## Films with (11-20) faces: ionisation energy, electron affinity and band gap

Listed below are the ionisation energy, electron affinity and band gap of 16 films with (11-20) faces, as calculated with HSE06@PBE in GPAW. Before these calculations, the crystal structures had been relaxed with PBE.

| crystal | crystal structure | film | ionisation energy (eV) | electron affinity (eV) | band gap (eV) |
|---|---|---|---|---|---|
| GeSnSe2(11-20) | R3m | 8.2 Å | 5.13 | 3.778 | 1.3 |
| AlSb(11-20) | wurtzite | 8.8 Å | 5.35 | 3.543 | 1.8 |
| Al2CS(11-20) | P3m1 | 6.9 Å | 5.43 | 3.025 | 2.4 |
| AlGa2As3(11-20) | P3m1 | 8.1 Å | 5.49 | 3.758 | 1.7 |
| Y2O3(11-20) | P-3m1 | 11.0 Å | 5.54 | 1.310 | 4.2 |
| AlInP2(11-20) | R3m | 6.1 Å | 5.88 | 4.583 | 1.3 |
| GaP(11-20) | wurtzite | 9.7 Å | 5.91 | 3.639 | 2.3 |
| BeTe(11-20) | wurtzite | 8.0 Å | 5.95 | 2.779 | 3.2 |
| AlGaIn2N4(11-20) | P3m1 | 5.1 Å | 6.04 | 4.496 | 1.5 |
| ZnCdTeSe(11-20) | P3m1 | 6.5 Å | 6.16 | 3.650 | 2.5 |
| AlP(11-20) | wurtzite | 11.7 Å | 6.23 | 3.613 | 2.6 |
| GaAlP2(11-20) | R3m | 3.9 Å | 6.31 | 3.463 | 2.8 |
| MgZnSeS(11-20) | P3m1 | 8.1 Å | 6.88 | 3.320 | 3.6 |
| BN(11-20) | wurtzite | 12.8 Å | 7.55 | 2.097 | 5.5 |
| ZnO(11-20) | wurtzite | 6.6 Å | 7.62 | 4.540 | 3.1 |
| Al2O3(11-20) | R-3c | 7.2 Å | 8.29 | 3.355 | 4.9 |

On the whole, band gap follows ionisation energy: where the ionisation energy is higher, the band gap tends to be larger. Not every pair follows this. ZnCdTeSe(11-20) has a higher ionisation energy than Y2O3(11-20), 6.16 eV against 5.54 eV, yet its band gap is smaller: 2.5 eV against 4.2 eV.

AlGaIn2N4(11-20) and Al2CS(11-20) form a further exception. The ionisation energy of AlGaIn2N4(11-20), 6.04 eV, is higher than the 5.43 eV of Al2CS(11-20), whereas the band gap of AlGaIn2N4(11-20), 1.5 eV, is smaller than the 2.4 eV of Al2CS(11-20). With ionisation energy values of 5.49 eV and 5.54 eV, AlGa2As3(11-20) and Y2O3(11-20) are almost alike in this respect. Their band gap, however, differs clearly, at 1.7 eV and 4.2 eV. At the top end of the ionisation energy range stands Al2O3(11-20) with 8.29 eV. The bottom end is GeSnSe2(11-20) with 5.13 eV.